**Table of density of states near the Fermi level and Fermi velocity for crystals of space group P-6m2**

For 6 crystals of space group P-6m2 we computed the density of states near the Fermi level and Fermi velocity at the PBEsol level in ABINIT 10.8.3. The results are given in the following table. The geometries come from an earlier relaxation with PBE. The mean atomic mass in the table comes straight from the formula, not from the calculations.

```
crystal	DOS within 0.2 eV of the Fermi level (states/eV per atom)	mean Fermi velocity (×10⁵ m/s)	mean atomic mass (u)
MgPb3	0.5	10.73	161.5
VWC2	0.5	4.63	64.7
TaVC2	0.6	4.47	64.0
NbVC2	0.6	4.35	42.0
TiMoN2	0.3	2.04	43.0
CoBC	1.0	1.88	27.3
```

Looking at the Fermi velocity, MgPb3 comes out on top with 10.73 ×10⁵ m/s, and CoBC comes last with 1.88 ×10⁵ m/s. There is a tendency for a higher mean atomic mass to come with a higher Fermi velocity, with some exceptions. One exception is TiMoN2 compared with NbVC2: TiMoN2 has the higher mean atomic mass of the two (43.0 u against 42.0 u), yet its Fermi velocity is lower (2.04 ×10⁵ m/s against 4.35 ×10⁵ m/s).